Here we collect the net spin moment per atom, mean nearest-neighbour distance and band gap of 8 crystals of space group I-42d. The values come from calculations with PBE, run in VASP 6.6.1. The mean atomic mass is set by the formula of each crystal. The calculations do not affect it.

```
crystal,net moment per atom (μB),mean nearest-neighbour distance (Å),mean atomic mass (u),band gap (eV)
NaCrN2,0.242,1.958,26,0.000
KCoO2,0.000,2.073,33,0.000
KNiO2,0.000,2.074,32,0.332
KMnO2,0.000,2.108,32,0.000
CrS2,0.667,2.179,39,0.000
VS2,0.333,2.214,38,0.000
CoCl2,1.000,2.260,43,0.337
MnCdTe2,1.250,2.775,106,0.371
```

The mean atomic mass tends to follow the mean nearest-neighbour distance. When the mean nearest-neighbour distance is larger, the mean atomic mass is mostly higher. KMnO2 and KCoO2 go against this trend. KMnO2 has the larger mean nearest-neighbour distance of the two, 2.108 Å against 2.073 Å. Yet its mean atomic mass is lower: 32 u against 33 u. Of all crystals here, MnCdTe2 has the largest mean nearest-neighbour distance, with 2.775 Å. At the other end is NaCrN2, with 1.958 Å.